Crystals with the wurtzite structure: minimum direct gaps

The minimum direct gaps given here for 9 crystals with the wurtzite structure are computed values. They come from LAK calculations carried out with VASP. All calculations start from structures that PBE had already relaxed. Unlike the other columns, the mean atomic mass is not computed. It is fixed by the composition.

| crystal | minimum direct gap (eV) | mean atomic mass (u) |
|---|---|---|
| SiSn | 0.8 | 73.4 |
| SiGe | 1.1 | 50.4 |
| ZnO | 1.4 | 40.7 |
| GaN | 2.5 | 41.9 |
| BP | 3.1 | 20.9 |
| ZnS | 3.1 | 48.7 |
| AlP | 3.2 | 29.0 |
| SiC | 4.9 | 20.0 |
| AlN | 5.1 | 20.5 |

Minimum direct gap and mean atomic mass tend to move in opposite directions. Where the minimum direct gap is larger, the mean atomic mass is usually lower. The trend does not hold for ZnS and ZnO. ZnS has a larger minimum direct gap than ZnO (3.1 eV and 1.4 eV). Its mean atomic mass of 48.7 u is still higher than the 40.7 u of ZnO. The minimum direct gap of AlN is the largest in this set, at 5.1 eV. At the other end, SiSn has a minimum direct gap of 0.8 eV.